## Calculated basal-plane product of resistivity and mean free path, electron–phonon coupling constant, density of states near the Fermi level and c-axis phonon-limited resistivity at 300 K for crystals of space group P4/mmm

The basal-plane product of resistivity and mean free path, electron–phonon coupling constant, density of states near the Fermi level and c-axis phonon-limited resistivity at 300 K of 10 crystals of space group P4/mmm were computed in the unnamed code at the PBEsol level and are listed here.

| crystal | basal-plane product of resistivity and mean free path (×10⁻¹⁶ Ω m²) | electron–phonon coupling λ | DOS within 0.2 eV of the Fermi level (states/eV per atom) | c-axis phonon-limited resistivity at 300 K (μΩ cm) |
|---|---|---|---|---|
| TiTaW2 | 4.8 | 0.72 | 1.19 | 12 |
| HfTaC2 | 10.2 | 0.55 | 0.27 | 13 |
| ZrHfB2 | 7.1 | 0.44 | 0.55 | 10 |
| PtRh | 3.3 | 0.44 | 1.73 | 6 |
| Al5Ag | 5.8 | 0.42 | 0.38 | 8 |
| HfTiSi2 | 37.1 | 0.30 | 0.28 | 53 |
| In4NiAu | 10.3 | 0.28 | 0.37 | 7 |
| MgTaPt2 | 12.2 | 0.25 | 0.38 | 7 |
| TiAl2Ni | 11.6 | 0.22 | 0.51 | 15 |
| AlCuPt2 | 24.1 | 0.16 | 0.19 | 10 |

Where the electron–phonon coupling constant is larger, the basal-plane product of resistivity and mean free path is usually smaller. The tendency fails for HfTiSi2 and TiAl2Ni. Although HfTiSi2 has the larger electron–phonon coupling constant, 0.30 against 0.22, its basal-plane product of resistivity and mean free path of 37.1 ×10⁻¹⁶ Ω m² is larger than the 11.6 ×10⁻¹⁶ Ω m² of TiAl2Ni. HfTaC2 and Al5Ag form a further exception. The electron–phonon coupling constant of HfTaC2, 0.55, is larger than the 0.42 of Al5Ag, but its basal-plane product of resistivity and mean free path, 10.2 ×10⁻¹⁶ Ω m², is larger than the 5.8 ×10⁻¹⁶ Ω m² of Al5Ag. The electron–phonon coupling constant ranges from 0.16 for AlCuPt2 to 0.72 for TiTaW2.